This table lists the mean nearest-neighbour distance and density of 11 crystals that contain gallium. We calculate all values with PBE+D3(BJ) in SIESTA 5.4.2.

```
crystal            mean nearest-neighbour distance (Å)  density (g/cm³)
Ga3InO6 (R3)                                      1.98             6.47
GaInN2 (R3m)                                      2.02             6.37
GaInAs2 (P-4m2)                                   2.53             5.34
GaAlSb2 (R3m)                                     2.67             4.82
GaAlN2 (R3m)                                      1.91             4.69
AlGaSbAs (P3m1)                                   2.53             4.60
MgZnAl3GaO8 (R3m)                                 1.94             4.41
GaAlAs2 (R3m)                                     2.47             4.40
GaP (zinc blende)                                 2.37             4.07
Al2Ga2AsP3 (Fmm2)                                 2.38             3.56
GaAlP2 (R3m)                                      2.37             3.21
```

Knowing the mean nearest-neighbour distance of a crystal here tells little about its density.